# Calculated mean nearest-neighbour distance and density of crystals that contain palladium

For 11 crystals that contain palladium, we worked out the mean nearest-neighbour distance and density. The method was PBE, and the program was GPAW. The table shows the values. The mean atomic mass is not a calculated result. It follows from the formula.

```
crystal       structure  mean atomic mass (u)  mean nearest-neighbour distance (Å)  density (g/cm³)
PdPt              Fd-3m                150.75                                2.793             16.3
Pd3Rh        Cu3Au type                105.54                                2.769             11.7
PdRh            WC type                104.66                                2.750             11.8
CuPd2Rh3          P-62m                 97.52                                2.698             11.3
TiPd5             F-43m                 96.66                                2.724              9.9
Pd2Ir2Si3Ge          Pm                 94.27                                2.441             10.3
PdSe             P4_2/m                 92.70                                2.471              7.5
CoNiPd2Ge4           Pm                 77.62                                2.410              8.6
Co2Pd            I4/mmm                 74.76                                2.501              9.9
MnPd6O8           Fm-3m                 54.76                                2.104              7.5
LiPdSi2            Cmcm                 42.38                                2.523              4.3
```

There is a trend in the table. Crystals with a higher mean atomic mass tend to have a larger mean nearest-neighbour distance. Compare Pd2Ir2Si3Ge with LiPdSi2. The mean atomic mass is higher for Pd2Ir2Si3Ge (94.27 u) than for LiPdSi2 (42.38 u). But the mean nearest-neighbour distance of Pd2Ir2Si3Ge (2.441 Å) is smaller than that of LiPdSi2 (2.523 Å). PdPt has the largest mean nearest-neighbour distance in the table, at 2.793 Å. MnPd6O8 has the smallest mean nearest-neighbour distance, at 2.104 Å.